### Values of electron affinity, ionisation energy and band gap in films that contain tellurium

The electron affinity, ionisation energy and band gap in this table rest on calculations with LDA in PySCF 2.15.1 and cover 8 films that contain tellurium. A separate method, PBE, supplies the relaxed crystal structures used here.

```
crystal            crystal structure                     film  electron affinity (eV)  ionisation energy (eV)  band gap (eV)
Hg2TeSe(11-20)                  P3m1                    9.1 Å                   4.719                   5.462            0.7
CdTe(110)                zinc blende                   11.7 Å                   4.222                   5.431            1.2
Ge2SnTe2S(010)                    Cm                    4.2 Å                   4.093                   5.095            1.0
Ge2SnTe3(010)                     Cm                    8.6 Å                   4.368                   5.041            0.7
PbTe(001)                  rock salt                   19.7 Å                   4.057                   5.032            1.0
GeSn4Te4Se(11-20)                R3m                    4.4 Å                   4.154                   4.947            0.8
Pb3Te2Se(10-10)                P-3m1                    7.9 Å                   4.394                   4.942            0.5
Li2Te(111)                         –  11 Å, Li at the surface                   1.894                   4.884            3.0
```

The table places Li2Te(111) at the top in band gap with 3.0 eV and Pb3Te2Se(10-10) at the bottom with 0.5 eV. Crystals with a larger electron affinity tend to have a smaller band gap, though not in every case. Compared with Ge2SnTe2S(010), CdTe(110) has a larger electron affinity (4.222 eV against 4.093 eV) and still a band gap that is larger (1.2 eV against 1.0 eV).